## Formation energy and density for a set of crystals that contain rhenium

Table contents: formation energy and density of 9 crystals that contain rhenium, from PBEsol calculations performed with the unnamed code.

```json
[
  {"crystal": "Sr2MgReS6", "structure": "Fm-3m", "formation energy (eV/atom)": -1.040, "density (g/cm³)": 4.476},
  {"crystal": "NaCuRe2O8", "structure": "I-4", "formation energy (eV/atom)": -1.505, "density (g/cm³)": 5.561},
  {"crystal": "Y2AlRe2Sb", "structure": "Amm2", "formation energy (eV/atom)": -0.264, "density (g/cm³)": 9.454},
  {"crystal": "Th2FeReB8", "structure": "Amm2", "formation energy (eV/atom)": -0.574, "density (g/cm³)": 10.342},
  {"crystal": "Zr2Cr2ReW", "structure": "C2/m", "formation energy (eV/atom)": -0.169, "density (g/cm³)": 11.258},
  {"crystal": "Fe3Re", "structure": "P6_3/mmc", "formation energy (eV/atom)": -0.098, "density (g/cm³)": 13.392},
  {"crystal": "Zr2Ta2ReW", "structure": "C2/m", "formation energy (eV/atom)": -0.214, "density (g/cm³)": 13.582},
  {"crystal": "Re3Sn", "structure": "Pm-3n", "formation energy (eV/atom)": 0.674, "density (g/cm³)": 17.750},
  {"crystal": "Re3P", "structure": "I-42m", "formation energy (eV/atom)": -0.093, "density (g/cm³)": 17.770}
]
```

Crystals with a higher formation energy tend to have a higher density. Compared with NaCuRe2O8, Sr2MgReS6 has a higher formation energy (-1.040 eV/atom against -1.505 eV/atom), while its density is lower (4.476 g/cm³ against 5.561 g/cm³). The density of Re3P, 17.770 g/cm³, is the maximum of the set. The minimum, 4.476 g/cm³, belongs to Sr2MgReS6.